Band gaps for a set of crystals of space group Pm-3m

For 9 crystals of space group Pm-3m, the band gaps were calculated with HSE06 using VASP. The values are given below. The crystal structures had been relaxed beforehand with PBE, a different method from the one used here. No calculation is needed for the mean atomic mass, which is fixed by the formula of each crystal.

\begin{tabular}{lrr}
\hline
crystal & mean atomic mass (u) & band gap (eV) \\
\hline
Sc3AlSi & 38 & 0.00 \\
Na4Br3Cl & 46 & 5.51 \\
Mn3GaN & 50 & 0.00 \\
Ca3PI3 & 76 & 2.17 \\
Ag4BrCl3 & 77 & 2.14 \\
Ba3SrS4 & 78 & 3.13 \\
ZrHf3N4 & 85 & 0.00 \\
Sr4TeSe3 & 89 & 2.92 \\
Sn3PbTe4 & 134 & 0.39 \\
\hline
\end{tabular}

When band gap is compared with mean atomic mass, no clear pattern is found for these crystals.